Results for crystals of space group P6_3mc: formation energy, mean nearest-neighbour distance, minimum direct gap and effective electron mass

The formation energy, mean nearest-neighbour distance, minimum direct gap and effective electron mass given here for 15 crystals of space group P6_3mc were obtained by calculation, with PBEsol as the method and GPAW as the code.

| crystal | formation energy (eV/atom) | mean nearest-neighbour distance (Å) | minimum direct gap (eV) | electron mass (mₑ) |
|---|---|---|---|---|
| Zn3TeSe2 | -0.550 | 2.4688 | 0.5 | 0.09 |
| ZnPbS2 | -0.504 | 2.4426 | 0.9 | 0.41 |
| CdZnS2 | -0.706 | 2.3690 | 1.3 | 0.14 |
| CuTeCN | 0.388 | 1.5682 | 1.4 | 0.65 |
| MgZnO2 | -2.050 | 1.9723 | 1.6 | 0.24 |
| K6ZnS4 | -1.109 | 2.7879 | 2.1 | 0.35 |
| SiSnC2 | 0.392 | 1.9507 | 2.4 | 0.35 |
| Li6ZnS4 | -1.210 | 2.3654 | 2.9 | 0.35 |
| CaAlPO | -1.934 | 2.0560 | 2.9 | 0.34 |
| SnSiO4 | -1.979 | 1.6698 | 3.0 | 0.48 |
| MgS | -1.427 | 2.4450 | 3.3 | 0.25 |
| BaGeO3 | -2.273 | 2.0972 | 3.5 | 0.36 |
| TiSiO4 | -2.875 | 1.6616 | 4.1 | 2.76 |
| HfSiO4 | -2.985 | 1.6849 | 4.9 | 0.65 |
| SiCO4 | -1.694 | 1.4059 | 5.8 | 0.63 |

Across the table, crystals with a larger minimum direct gap mostly have a lower formation energy, although the link is not strict. Not every pair fits the tendency. The minimum direct gap of SiSnC2 (2.4 eV) is larger than that of CdZnS2 (1.3 eV), but the formation energy of SiSnC2, 0.392 eV/atom, is higher than the -0.706 eV/atom found for CdZnS2. A mean formation energy of -2.256 eV/atom is found for the 7 crystals that contain oxygen, and one of -0.591 eV/atom for the remaining crystals.